**Crystals of space group Cmmm: mean nearest-neighbour distance and formation energy**

Values of mean nearest-neighbour distance and formation energy are given for 10 crystals of space group Cmmm. All were calculated with r2SCAN in the unnamed plane-wave code.

\begin{tabular}{lrr}
\hline
crystal & mean nearest-neighbour distance (Å) & formation energy (eV/atom) \\
\hline
Li7Sn2 & 2.7348 & -0.411 \\
Sc4AlInN6 & 2.1662 & -1.590 \\
NbOsO4 & 2.0074 & -1.869 \\
Na6CuAuO4 & 2.0922 & -1.219 \\
Ti6CN5 & 2.1126 & -1.821 \\
AgW2 & 2.6887 & 0.611 \\
Ga2HgAs2 & 2.6709 & 0.121 \\
Nb2CuRu & 2.7515 & -0.076 \\
VSi & 2.4716 & -0.330 \\
ThYNi4B4C2 & 1.8734 & -0.553 \\
\hline
\end{tabular}

The formation energy is highest for AgW2 (0.611 eV/atom) and lowest for NbOsO4 (-1.869 eV/atom). A larger mean nearest-neighbour distance mostly goes with a higher formation energy in this set. The tendency does not hold in every case. Compare Ti6CN5 and ThYNi4B4C2: the former has the larger mean nearest-neighbour distance (2.1126 Å against 1.8734 Å), but its formation energy is lower (-1.821 eV/atom against -0.553 eV/atom).